The table lists the shear modulus, minimum optical phonon frequency and maximum zone-centre phonon frequency without LO shift of 9 crystals of space group P3m1, as calculated with MACE-MPA-0+D3(BJ) in MACE 0.3.16. The mean atomic mass listed in the table is obtained from the formula alone.

```
crystal    shear modulus (GPa)  min. optical phonon at Γ (cm⁻¹)  max. phonon at Γ, no LO shift (cm⁻¹)  mean atomic mass (u)
In8Se7S                  15.14                             11.4                                260.61                  94.0
BiSb5Se6                 17.41                             22.4                                193.09                 107.6
TiSnSe2S2                18.02                             19.9                                328.06                  64.8
In6SbAs5                 18.50                             22.4                                220.98                  98.8
GeSeS                    18.82                            138.5                                322.89                  61.2
Ga6SbAs5                 32.14                             33.4                                258.87                  76.2
Al6SbAs5                 32.96                             40.2                                376.31                  54.9
MgZnO2                   42.51                            127.4                                524.73                  30.4
AlGa2N3                 102.12                            111.1                                757.61                  34.7
```

A higher minimum optical phonon frequency is in general accompanied by a higher shear modulus. The tendency is not followed by GeSeS and Al6SbAs5. Although the minimum optical phonon frequency of GeSeS is higher (138.5 cm⁻¹ against 40.2 cm⁻¹), its shear modulus is lower than that of Al6SbAs5 (18.82 GPa against 32.96 GPa). Averaged over the 4 crystals that contain antimony, the minimum optical phonon frequency is 29.6 cm⁻¹, compared with 81.7 cm⁻¹ for the rest of the table. In the series Al6SbAs5 40.2 cm⁻¹, Ga6SbAs5 33.4 cm⁻¹, In6SbAs5 22.4 cm⁻¹, one element is replaced by the next one down its group, and the minimum optical phonon frequency falls at each step. The minimum optical phonon frequency ranges from 11.4 cm⁻¹ for In8Se7S to 138.5 cm⁻¹ for GeSeS.